## Calculated Debye temperature, basal-plane product of resistivity and mean free path and Drude plasma energy for a set of crystals that contain yttrium

The Debye temperature, basal-plane product of resistivity and mean free path and Drude plasma energy of 8 crystals that contain yttrium were determined by PBEsol calculations in the unnamed code and are presented below.

```
crystal	elastic Debye temperature (K)	basal-plane product of resistivity and mean free path (×10⁻¹⁶ Ω m²)	Drude plasma energy (eV)
Y3Zn2Ag (P4/mmm)	273	16.1	3.2
Y3Zn2Cu (P4/mmm)	287	12.5	3.4
Y3Zn2Au (P4/mmm)	260	14.0	3.4
Y2Sc2O (P4/mmm)	385	13.3	3.5
Y3Mg2Sn (P-3m1)	277	31.6	2.5
YC2 (P6/mmm)	652	5.8	7.8
YNi2Si2 (I4/mmm)	481	11.3	5.0
YZrN2 (R-3m)	681	12.0	6.2
```

With some exceptions, the crystals with a higher Drude plasma energy also show a higher Debye temperature. One departure from the trend concerns Y3Zn2Au and Y3Mg2Sn: the Drude plasma energy of Y3Zn2Au is higher (3.4 eV versus 2.5 eV), yet its Debye temperature (260 K) is lower than that of Y3Mg2Sn (277 K). In the series Y3Zn2Cu 287 K, Y3Zn2Ag 273 K, Y3Zn2Au 260 K, where a single element is replaced by the next member of its group, the Debye temperature decreases at every step.